Each row of the table is one of 8 crystals of the CsCl type. The columns give the formation energy, density of states near the Fermi level, density and volume per atom. All entries were obtained with OFR2 in VASP.

| crystal | formation energy (eV/atom) | DOS within 0.2 eV of the Fermi level (states/eV per atom) | density (g/cm³) | volume per atom (Å³) |
|---|---|---|---|---|
| CuAu | -0.038 | 0.3 | 15.174 | 14.254 |
| CuAg | 0.128 | 0.3 | 10.109 | 14.079 |
| AuSn | 0.033 | 0.4 | 12.329 | 21.258 |
| VCu | 0.283 | 0.9 | 7.612 | 12.487 |
| CuPd | -0.106 | 1.0 | 10.829 | 13.032 |
| VRh | -0.207 | 1.3 | 9.315 | 13.713 |
| VPt | -0.271 | 1.6 | 13.787 | 14.816 |
| VRu | -0.242 | 1.6 | 9.563 | 13.198 |

In most pairs of crystals, the one with the larger volume per atom also has the higher density. AuSn does not fit this pattern when set beside CuAu. Its volume per atom is larger, 21.258 Å³ against 14.254 Å³. Its density is lower, 12.329 g/cm³ against 15.174 g/cm³. A further counterexample is VRh compared with CuPd. The volume per atom of VRh is 13.713 Å³. The volume per atom of CuPd is 13.032 Å³. Even so, the density of VRh is lower: 9.315 g/cm³ for VRh against 10.829 g/cm³ for CuPd. To obtain the density, the mean atomic mass in u is divided by the volume per atom in Å³. Multiplying by 1.6605 gives g/cm³. CuAu and CuAg are close in volume per atom, with 14.254 Å³ and 14.079 Å³. They are far apart in density, with 15.174 g/cm³ and 10.109 g/cm³. The volume per atom ranges from 12.487 Å³ for VCu to 21.258 Å³ for AuSn.